Here we collect 14 crystals of two elements. For each, the maximum zone-centre phonon frequency without LO shift, minimum optical phonon frequency, formation energy and density were calculated with PBEsol, using CP2K 2026.2.

| crystal | structure | max. phonon at Γ, no LO shift (cm⁻¹) | min. optical phonon at Γ (cm⁻¹) | formation energy (eV/atom) | density (g/cm³) |
|---|---|---|---|---|---|
| TiO2 | I4_1/amd | 623 | 132.9 | −3.14 | 3.88 |
| ZrAl2 | cubic Laves | 480 | 158.1 | −0.54 | 4.61 |
| LuAl2 | cubic Laves | 428 | 128.4 | −0.50 | 6.70 |
| TaS | NiAs type | 391 | 109.6 | −0.93 | 11.84 |
| Mn2Al | I4/mmm | 388 | 314.3 | −0.24 | 6.77 |
| ScNi2 | cubic Laves | 356 | 112.4 | −0.56 | 6.81 |
| NiSi2 | fluorite | 339 | 317.4 | −0.42 | 4.86 |
| ZnS | wurtzite | 338 | 69.6 | −0.85 | 4.16 |
| SiSn3 | P3m1 | 313 | 34.5 | 0.15 | 4.94 |
| Ge3Pb | Cm | 256 | 15.0 | 0.16 | 6.28 |
| Ge3As4 | I-43d | 252 | 35.4 | 0.18 | 5.44 |
| YAg2 | P6/mmm | 171 | 67.9 | −0.27 | 7.96 |
| Ag3Sn | I4/mmm | 149 | 86.5 | 0.01 | 9.80 |
| In3Sn | I4/mmm | 108 | 47.7 | 0.00 | 7.23 |

Ge3As4 has the highest formation energy of the table, 0.18 eV/atom. At the other end is TiO2, with −3.14 eV/atom. Crystals with a higher formation energy mostly have a lower maximum zone-centre phonon frequency without LO shift, although this is a tendency rather than a strict rule. Not every pair follows this. Although LuAl2 has a higher formation energy than ZnS (−0.50 eV/atom against −0.85 eV/atom), its maximum zone-centre phonon frequency without LO shift is higher (428 cm⁻¹ against 338 cm⁻¹). Likewise, SiSn3 and YAg2 do not follow the tendency. With 0.15 eV/atom, the formation energy of SiSn3 is higher than the −0.27 eV/atom of YAg2, but its maximum zone-centre phonon frequency without LO shift of 313 cm⁻¹ is higher than the 171 cm⁻¹ found for YAg2.